### Table of density and mean nearest-neighbour distance for crystals that contain sulfur

For 14 crystals that contain sulfur, we calculated the density and mean nearest-neighbour distance with PET-MAD-S 1.6, using UPET, and gathered the results in the table. The average atomic mass comes from the chemical formula rather than from the calculations.

| crystal | structure | mean atomic mass (u) | density (g/cm³) | mean nearest-neighbour distance (Å) |
|---|---|---|---|---|
| VInS2O2 | Cmmm | 43.6 | 4.77 | 2.0624 |
| Li8S3O | Pm-3m | 14.0 | 1.74 | 2.2427 |
| HfMoS5 | I4mm | 62.1 | 2.98 | 2.2873 |
| Tl3S3N | R3m | 103.3 | 7.02 | 2.3178 |
| Co2SbAsS2 | P2_1 | 63.1 | 6.74 | 2.3355 |
| SICl | R-3 | 64.8 | 2.89 | 2.5084 |
| Mg2Zn2Te3S | Pmm2 | 74.3 | 4.36 | 2.5517 |
| Ba2CaWS6 | I4/m | 69.1 | 4.56 | 2.5802 |
| Rb2TaAgS4 | Fddd | 73.5 | 4.06 | 2.6137 |
| Mg3HgTe3S | Pmm2 | 86.0 | 4.55 | 2.6412 |
| Hg4Pb2Te3S3 | P3m1 | 141.3 | 6.91 | 2.7540 |
| CaGe3Se2S2 | P4/mmm | 60.0 | 4.44 | 2.8127 |
| Pb4Se3S | Pmmm | 137.2 | 7.89 | 3.0471 |
| Pb2TeS | P4/mmm | 143.5 | 7.66 | 3.1427 |

No crystal in the table exceeds the mean nearest-neighbour distance of Pb2TeS, at 3.1427 Å, and none falls below that of VInS2O2, at 2.0624 Å. Crystals with a higher mean atomic mass tend to have a larger mean nearest-neighbour distance as well, though not in every case. The trend does not hold for Tl3S3N and CaGe3Se2S2. With 103.3 u against 60.0 u, Tl3S3N is the one whose mean atomic mass is higher, but its mean nearest-neighbour distance is smaller (2.3178 Å against 2.8127 Å).